The table lists the net spin moment per atom, surface energy and density of states near the Fermi level of 13 films that contain cobalt, calculated with PBEsol in FLEUR.

```
crystal       crystal structure    film  net moment per atom (μB)  surface energy (J/m²)  DOS within 0.2 eV of the Fermi level (states/eV per atom)
CoNiPd2(110)               Pmmm   8.5 Å                       0.8                    1.9                                                      1.411
CoPt(110)                P4/mmm   9.4 Å                       1.2                    2.6                                                      1.409
CoNi(001)                 Fd-3m   3.5 Å                       1.3                    2.8                                                      1.330
CoNi2(0001)               P-3m1  12.0 Å                       1.0                    2.2                                                      1.278
MnFe2Co(110)             P4/mmm   7.8 Å                       2.1                    3.0                                                      1.265
Fe2CoNi(110)               Pmmm   8.1 Å                       1.9                    2.5                                                      1.104
Co2Ni(0001)           CdI2 type  18.0 Å                       1.3                    2.7                                                      1.086
Co2Cu(001)                 P2/m  18.2 Å                       1.1                    2.0                                                      1.082
FeCoNi2(110)               Pmmm   4.0 Å                       1.4                    2.4                                                      1.014
Fe3Co(110)               P4/mmm   4.0 Å                       2.4                    2.8                                                      1.010
CoCu(100)                  C2/m  16.2 Å                       0.8                    2.1                                                      0.897
CoCu2(001)               I4/mmm  22.0 Å                       0.5                    1.9                                                      0.845
CoSi(110)             CsCl type  11.7 Å                       0.2                    1.2                                                      0.626
```

The surface energy ranges from 1.2 J/m² for CoSi(110) to 3.0 J/m² for MnFe2Co(110). In most cases, a crystal whose surface energy is higher also has a larger net spin moment per atom. An exception: CoNi(001), with a higher surface energy than Fe2CoNi(110) (2.8 J/m² against 2.5 J/m²), has a net spin moment per atom of 1.3 μB, which is smaller than the 1.9 μB of Fe2CoNi(110). CoPt(110) and FeCoNi2(110) deviate too: the higher surface energy belongs to CoPt(110) (2.6 J/m², against 2.4 J/m² for FeCoNi2(110)), but so does the smaller net spin moment per atom (1.2 μB, against 1.4 μB). Of the crystals in the table, 4 contain iron. Their mean surface energy is 2.7 J/m², against 2.2 J/m² for the remaining ones.